### Crystals that contain niobium and their density of states near the Fermi level and Fermi velocity

Below are 14 crystals that contain niobium. Their density of states near the Fermi level and Fermi velocity were calculated with PBEsol. The program was FLEUR. The structures used here come from an earlier relaxation with PBE. The column with the mean atomic mass needs no calculation. The formula determines it.

| crystal | structure | DOS within 0.2 eV of the Fermi level (states/eV per atom) | mean Fermi velocity (×10⁵ m/s) | mean atomic mass (u) |
|---|---|---|---|---|
| NbVC2 | P-6m2 | 0.885 | 2.77 | 42.0 |
| TiNbRu2 | P4/mmm | 0.799 | 3.31 | 85.7 |
| NbSiC2 | R3m | 0.469 | 3.33 | 36.3 |
| HfNbSiC | R3m | 0.698 | 3.44 | 77.9 |
| NbAl2 | fluorite | 1.117 | 3.71 | 49.0 |
| TiNbSiC | R3m | 0.613 | 4.07 | 45.2 |
| NbAl | WC type | 0.680 | 4.78 | 59.9 |
| Nb2SiC | P4/mmm | 0.526 | 5.66 | 56.5 |
| TiNbC2 | P4/mmm | 0.324 | 6.22 | 41.2 |
| ZrNbC2 | P4/mmm | 0.317 | 6.66 | 52.0 |
| HfNbC2 | P4/mmm | 0.305 | 6.96 | 73.9 |
| TaNbSiGe | Pmmm | 0.476 | 7.12 | 93.6 |
| ZrNbN2 | P4/mmm | 0.459 | 8.01 | 53.0 |
| HfNbN2 | P4/mmm | 0.440 | 8.40 | 74.9 |

Crystals with a higher density of states near the Fermi level mostly have a lower Fermi velocity. Compare NbAl with NbSiC2. NbAl has a density of states near the Fermi level of 0.680 states/eV per atom, NbSiC2 one of 0.469 states/eV per atom. Still, NbAl has a higher Fermi velocity, with 4.78 ×10⁵ m/s against 3.33 ×10⁵ m/s. The Fermi velocity rises steadily in the series TiNbC2 6.22 ×10⁵ m/s, ZrNbC2 6.66 ×10⁵ m/s, HfNbC2 6.96 ×10⁵ m/s. Here one element is replaced by heavier members of its group. Keep in mind that some of these crystals exist only on paper. The calculations do not show which of them can be made.